### Films with (10-10) faces and their mean nearest-neighbour distance, minimum direct gap, electron affinity and ionisation energy

The table below lists mean nearest-neighbour distance, minimum direct gap, electron affinity and ionisation energy for 7 films with (10-10) faces. All values are calculated, using LDA in GPAW.

```
crystal          crystal structure                     film  mean nearest-neighbour distance (Å)  minimum direct gap (eV)  electron affinity (eV)  ionisation energy (eV)
Cs2ZrF6(10-10)               P-3m1                   16.1 Å                                 2.20                      6.9                    0.74                     7.6
MgS(10-10)                wurtzite                    3.5 Å                                 2.34                      3.6                    3.07                     6.6
ZnS(10-10)                wurtzite                    6.5 Å                                 2.21                      2.3                    3.73                     6.1
AlP(10-10)                wurtzite                   13.4 Å                                 2.32                      1.8                    4.20                     5.8
AlAs(10-10)                      –  14 Å, As at the surface                                 2.41                      1.6                    4.12                     5.5
InP(10-10)                wurtzite                   14.3 Å                                 2.49                      0.9                    4.38                     5.3
Al4SbAs3(10-10)                  –  14 Å, Sb at the surface                                 2.45                      0.8                    4.04                     4.6
```

There is a rough inverse trend. A larger mean nearest-neighbour distance mostly comes with a lower ionisation energy. The trend breaks for MgS(10-10) and ZnS(10-10). Their mean nearest-neighbour distances are 2.34 Å and 2.21 Å, their ionisation energies 6.6 eV and 6.1 eV. So MgS(10-10) has the larger mean nearest-neighbour distance but a higher ionisation energy. The largest mean nearest-neighbour distance in the table belongs to InP(10-10) (2.49 Å). The smallest belongs to Cs2ZrF6(10-10) (2.20 Å).